## The maximum atomic spin moments of crystals that contain cobalt

This exercise uses 10 crystals that contain cobalt. Their maximum atomic spin moments come from calculations with PBEsol in VASP 6.6.1. Keep in mind where the structures come from. They were relaxed earlier with PBE. The mean atomic mass is not a calculated result. It follows directly from the formula.

| crystal | structure | mean atomic mass (u) | max. spin moment of an atom (μB) |
|---|---|---|---|
| TiCo2SnO6 | R3 | 38.0 | 2.6 |
| MnFe6Co | I4/mmm | 56.1 | 2.3 |
| MnFe4Co2 | Fmm2 | 56.6 | 2.6 |
| MnFe2CoNi8 | P4/mmm | 57.9 | 3.1 |
| Mn2FeCo9 | P4/mmm | 58.0 | 2.6 |
| InCoNi | P6_3/mmc | 77.5 | 0.7 |
| Co2Pd4SiGe2 | Pm | 79.7 | 1.1 |
| ScTaFeCo | P4mm | 85.2 | 0.7 |
| In4Co6AgPd | Pmm2 | 85.6 | 1.5 |
| TaCo3Rh3W | P-4m2 | 106.3 | 0.1 |

A rough rule holds in this set. A higher mean atomic mass tends to come with a smaller maximum atomic spin moment. Treat it as a tendency only. Here is a case that breaks the rule. In4Co6AgPd has a mean atomic mass of 85.6 u, InCoNi one of 77.5 u. So the mean atomic mass is higher for In4Co6AgPd. Its maximum atomic spin moment is 1.5 μB, though, and that is larger than 0.7 μB for InCoNi. Compare two groups. Group one: the 4 crystals that contain manganese, with a mean maximum atomic spin moment of 2.6 μB. Group two: the rest, with 1.1 μB.